Worked example: shear modulus, mean nearest-neighbour distance and maximum zone-centre phonon frequency without LO shift of crystals of space group Cm that contain nitrogen

Using UPET at the PET-OMat-S level, we computed the shear modulus, mean nearest-neighbour distance and maximum zone-centre phonon frequency without LO shift of 19 crystals of space group Cm that contain nitrogen. The table collects these results.

| crystal | shear modulus (GPa) | mean nearest-neighbour distance (Å) | max. phonon at Γ, no LO shift (cm⁻¹) |
|---|---|---|---|
| Al2Sb6PN7 | 29.18 | 2.07 | 699.5 |
| In5AsP3N | 31.78 | 2.44 | 464.8 |
| GaInAsN | 37.83 | 2.19 | 509.9 |
| HfGeSn2N4 | 44.16 | 2.00 | 750.9 |
| Al5AsP3N | 47.68 | 2.21 | 626.1 |
| YGaIn2N4 | 49.01 | 2.09 | 603.8 |
| Ga5AsP3N | 51.14 | 2.24 | 539.7 |
| LuScC3N6 | 51.15 | 1.41 | 2104.9 |
| YAlIn2N4 | 52.10 | 2.05 | 620.9 |
| Y3Al5N8 | 53.39 | 1.97 | 810.2 |
| Al2Ga2PN3 | 75.53 | 2.00 | 607.0 |
| Al2GaIn3N6 | 78.43 | 1.98 | 683.3 |
| ScAl2Ga3N6 | 89.29 | 1.94 | 738.5 |
| Nb5VN3 | 100.48 | 2.11 | 586.5 |
| Sc3AlGaN5 | 106.85 | 2.13 | 687.8 |
| Y3Sc4N7 | 129.34 | 2.28 | 592.8 |
| Zr3HfTi2N6 | 134.78 | 2.20 | 543.5 |
| B5P4N | 135.67 | 1.82 | 891.8 |
| ZrCr4Mo3N8 | 176.35 | 2.07 | 658.8 |

In most cases, the crystal with the larger mean nearest-neighbour distance has the lower maximum zone-centre phonon frequency without LO shift. Compare Sc3AlGaN5 with Al2Ga2PN3. Although Sc3AlGaN5 has the larger mean nearest-neighbour distance of the two (2.13 Å against 2.00 Å), its maximum zone-centre phonon frequency without LO shift of 687.8 cm⁻¹ is higher than the 607.0 cm⁻¹ of Al2Ga2PN3.